## Overview of volume per atom, maximum zone-centre phonon frequency without LO shift, elastic constant C33 and formation energy for crystals that contain carbon

Here we collect 10 crystals that contain carbon and their volume per atom, maximum zone-centre phonon frequency without LO shift, elastic constant C33 and formation energy. Every value was calculated with PET-OMat-S, using UPET.

| crystal | volume per atom (Å³) | max. phonon at Γ, no LO shift (cm⁻¹) | C33 (GPa) | formation energy (eV/atom) |
|---|---|---|---|---|
| VMoC2 (R-3m) | 9.7 | 672.80 | 502.6 | -0.1984 |
| HfNb5CN5 (P4mm) | 11.3 | 674.44 | 489.8 | -1.0473 |
| TaSi4C5 (R3m) | 11.2 | 843.72 | 464.7 | -0.1124 |
| Zr2HfCN2 (P-3m1) | 12.3 | 589.27 | 393.5 | -1.5673 |
| HfMoC (P3m1) | 14.2 | 615.39 | 348.5 | -0.4614 |
| Ti2AlMoC2 (P6_3mc) | 12.5 | 654.74 | 339.1 | -0.6672 |
| TaGeC2 (R3m) | 13.4 | 655.36 | 335.1 | 0.3329 |
| TaWSiC (R3m) | 13.6 | 665.74 | 292.2 | -0.1286 |
| Hf2SiC (R-3m) | 15.7 | 565.32 | 258.8 | -0.7562 |
| LiZr4AlC2 (P-6m2) | 18.1 | 556.76 | 72.2 | -0.5327 |

Of all crystals in the table, TaSi4C5 has the highest maximum zone-centre phonon frequency without LO shift (843.72 cm⁻¹) and LiZr4AlC2 the lowest maximum zone-centre phonon frequency without LO shift (556.76 cm⁻¹). There is a rough trend that the maximum zone-centre phonon frequency without LO shift is lower where the volume per atom is larger. TaWSiC and Zr2HfCN2 go the other way. Although the volume per atom of TaWSiC (13.6 Å³) is larger than that of Zr2HfCN2 (12.3 Å³), the maximum zone-centre phonon frequency without LO shift of TaWSiC (665.74 cm⁻¹) is higher than that of Zr2HfCN2 (589.27 cm⁻¹). With a volume per atom of 11.3 Å³ for HfNb5CN5 and 11.2 Å³ for TaSi4C5, the two are almost equal there, yet the maximum zone-centre phonon frequency without LO shift is 674.44 cm⁻¹ against 843.72 cm⁻¹. Crystals that contain tantalum (3 of them) have a mean maximum zone-centre phonon frequency without LO shift of 721.61 cm⁻¹, compared with 618.39 cm⁻¹ for the others.